# Calculated minimum direct gaps of crystals of two elements

Listed in the table are the minimum direct gaps of 7 crystals of two elements, computed with PBEsol+D3(BJ) using the GPAW code. Keep in mind that a different method, r2SCAN+D3(BJ), was used to relax the crystal structures before these calculations were done. The column with the mean atomic mass follows from the formula alone, not from the calculations.

| crystal | minimum direct gap (eV) | mean atomic mass (u) |
|---|---|---|
| AsI3 (R-3) | 2.15 | 113.9 |
| ZnTe (R-3m) | 0.88 | 96.5 |
| Sb2S3 (Pnma) | 1.31 | 67.9 |
| BeSe (zinc blende) | 4.20 | 44.0 |
| Bi2Se3 (R-3m) | 0.30 | 131.0 |
| BiI (C2/m) | 0.66 | 167.9 |
| GaSe (R3m) | 0.87 | 74.3 |

As a rule, though not without exceptions, the crystals whose minimum direct gap is larger have a lower mean atomic mass. One exception is worth pointing out: AsI3 has a larger minimum direct gap than GaSe (2.15 eV against 0.87 eV), but its mean atomic mass is higher, 113.9 u compared with 74.3 u. BeSe stands out with the largest minimum direct gap in the table (4.20 eV), while the smallest minimum direct gap belongs to Bi2Se3 (0.30 eV).